### Crystals that contain germanium: minimum direct gaps

For 11 crystals that contain germanium, we compute the minimum direct gaps with HSEsol, using VASP 6.6.1, and collect the results in the table below. For the geometry, we rely on a prior relaxation with r2SCAN. The column for mean atomic mass needs no calculation, since the formula alone determines it.

```
crystal             mean atomic mass (u)  minimum direct gap (eV)
LiGeBO4 (I-4)                       22.1                    6.988
Sc2SiGeO7 (Cm)                      27.5                    6.557
GeO2 (P3_221)                       34.9                    5.388
SiGe5N8 (Pm)                        35.9                    4.065
Si5Ge3 (Cmm2)                       44.8                    0.881
ZrHfGe2O8 (Cm)                      45.2                    5.819
Ge3P4 (P-43m)                       48.8                    0.774
KGe2BiO6 (I-42m)                    48.9                    2.638
CsLaGe2O6 (P4/mmm)                  51.3                    1.049
MgGeSnS3 (P3m1)                     52.0                    0.768
Si4Ge5Sn (I-4)                      59.4                    1.761
```

The mean atomic mass and the minimum direct gap mostly move in opposite directions: a higher mean atomic mass usually comes with a smaller minimum direct gap. KGe2BiO6 does not follow this trend. Its mean atomic mass is higher than that of Si5Ge3 (48.9 u against 44.8 u), but its minimum direct gap is larger (2.638 eV against 0.881 eV). Si4Ge5Sn and Ge3P4 also break the trend. The mean atomic mass of Si4Ge5Sn is higher (59.4 u versus 48.8 u), yet Si4Ge5Sn has a larger minimum direct gap, 1.761 eV against 0.774 eV. Averaged over the 6 crystals that contain oxygen, the minimum direct gap is 4.740 eV. For the remaining crystals, the mean is 1.650 eV.